**Worked example: bulk modulus and elastic constant C13 for crystals of space group P4/mmm**

Each row of the table is one of 10 crystals of space group P4/mmm. The columns give bulk modulus and elastic constant C13, calculated with PBE and the unnamed program. A calculation like this cannot settle whether a crystal can be made. Several of the crystals here exist only on paper.

```
crystal    bulk modulus (GPa)  C13 (GPa)
K6BiAs                  12.65       11.1
Li2MgSn                 32.43       28.3
CaAg2IN                 60.48       41.8
MgZnSe2                 64.62       42.2
Li2ZnSeO                74.28       54.7
Ba2ScTaO6              143.72       76.1
Sr2ZrRuO6              158.22       85.0
Ti2MnFe                180.79       98.1
InFe2Co                145.70      109.6
LaTi2AgO6              183.59      134.2
```

Next we compare the elastic constant C13 with the bulk modulus. Crystals with a higher elastic constant C13 mostly have a higher bulk modulus as well. InFe2Co and Sr2ZrRuO6 run against this tendency. Although InFe2Co has the higher elastic constant C13 (109.6 GPa, compared with 85.0 GPa for Sr2ZrRuO6), its bulk modulus of 145.70 GPa is lower than the 158.22 GPa of Sr2ZrRuO6.